For 10 crystals that contain molybdenum, we calculated the net spin moments per atom with PBE, using SIESTA 5.4.2. The results are collected in the table below. The mean atomic mass in the table is not a calculated quantity. It follows directly from the chemical formula.

```
crystal    structure  mean atomic mass (u)  net moment per atom (μB)
MoF3            R-3c                  38.2                     0.000
FeMoB           Fmmm                  54.2                     0.000
CrMoN2         P-3m1                  44.0                     0.070
Ti2FeMo         P2/m                  61.9                     0.114
Zr2HfMoO8       Pmm2                  48.7                     0.167
ZrHf2MoO8         P2                  56.0                     0.167
CoMo6Se8         R-3                  84.4                     0.175
MnMo3N4         P2/m                  49.9                     0.209
Au3Mo          Fm-3m                 171.7                     0.299
HfMoS4         P-4m2                  67.1                     0.326
```

- As a rule, though not a strict one, the net spin moment per atom increases along with the mean atomic mass.
- Compare Ti2FeMo and MnMo3N4. Ti2FeMo has the higher mean atomic mass, 61.9 u against 49.9 u, yet the net spin moment per atom of Ti2FeMo, at 0.114 μB, is smaller than the 0.209 μB of MnMo3N4.
- Splitting the table, we find a mean net spin moment per atom of 0.220 μB for the 3 crystals that contain hafnium and of 0.124 μB for all others.